Values of mean nearest-neighbour distance, density and minimum direct gap were computed with PBE+D2 in Quantum ESPRESSO for 9 crystals that contain nitrogen. They are listed below. Values of the mean atomic mass follow from the composition and were not obtained from the calculations.

| crystal | mean nearest-neighbour distance (Å) | density (g/cm³) | mean atomic mass (u) | minimum direct gap (eV) |
|---|---|---|---|---|
| TiBrN (Pmmn) | 2.20 | 4.3 | 47 | 0.606 |
| AlN (wurtzite) | 1.90 | 3.2 | 20 | 4.129 |
| SrTiN2 (P4/nmm) | 2.06 | 4.7 | 41 | 0.838 |
| InAlN2 (R3m) | 1.96 | 5.4 | 42 | 0.833 |
| AlN (rock salt) | 2.02 | 4.1 | 20 | 5.634 |
| BN (zinc blende) | 1.56 | 3.5 | 12 | 8.836 |
| Si3N4 (P6_3/m) | 1.74 | 3.2 | 20 | 4.523 |
| ZnSiN2 (R3m) | 1.78 | 4.8 | 30 | 0.699 |
| ScAlN2 (P4/mmm) | 2.16 | 4.1 | 25 | 0.739 |

- With 8.836 eV, BN has the largest minimum direct gap in the table, while TiBrN has the smallest, 0.606 eV.
- Crystals with a larger minimum direct gap mostly have a lower mean atomic mass.
- One exception is SrTiN2. Its minimum direct gap is larger than that of ScAlN2 (0.838 eV against 0.739 eV), but its mean atomic mass, 41 u, is higher than that of ScAlN2, 25 u.
- InAlN2 and ZnSiN2 also deviate from the trend: InAlN2 has the larger minimum direct gap (0.833 eV against 0.699 eV), but its mean atomic mass is higher (42 u against 30 u).